### Values of static permittivity, band gap and refractive index for crystals that contain yttrium

Listed are 6 crystals that contain yttrium with their static permittivity, band gap and refractive index, each calculated with r2SCAN in the unnamed code.

```
crystal     structure  static relative permittivity  band gap (eV)  long-wavelength refractive index
Y2Sc3In3N8       Pmm2                         48.70          1.459                               2.9
Y2Sc3GaN6          R3                         28.84          1.532                               2.5
YGa2N3           P3m1                         12.51          1.718                               2.5
Y2S3            P-3m1                         20.57          2.172                               2.5
YCuO2            R-3m                         10.34          2.919                               2.2
YAuO2            R-3m                         11.14          3.016                               2.3
```

The band gap ranges from 1.459 eV for Y2Sc3In3N8 to 3.016 eV for YAuO2. As a tendency, crystals whose band gap is larger have a lower static permittivity. A counterexample is Y2S3, whose band gap of 2.172 eV is larger than the 1.718 eV of YGa2N3, while its static permittivity, 20.57, is higher than the 12.51 found for YGa2N3.